### Lattice parameter a, density and maximum zone-centre phonon frequency without LO shift for crystals of the CsCl type that contain silicon

The lattice parameter a, density and maximum zone-centre phonon frequency without LO shift below were calculated for 6 crystals of the CsCl type that contain silicon with MACE-MPA-0, using MACE. The column of mean atomic mass follows directly from each formula.

| crystal | mean atomic mass (u) | a (Å) | density (g/cm³) | max. phonon at Γ, no LO shift (cm⁻¹) |
|---|---|---|---|---|
| MnSi | 42 | 2.77 | 6.48 | 216.98 |
| NiSi | 43 | 2.81 | 6.47 | 254.42 |
| CoSi | 44 | 2.75 | 6.94 | 296.48 |
| IrSi | 110 | 2.98 | 13.78 | 93.40 |
| OsSi | 109 | 2.95 | 14.11 | 199.32 |
| RuSi | 65 | 2.93 | 8.50 | 243.60 |

By and large, the crystals with the higher mean atomic mass are also those with the larger lattice parameter a. Against this tendency, the mean atomic mass of CoSi exceeds that of MnSi (44 u against 42 u), while its lattice parameter a is smaller: 2.75 Å against 2.77 Å.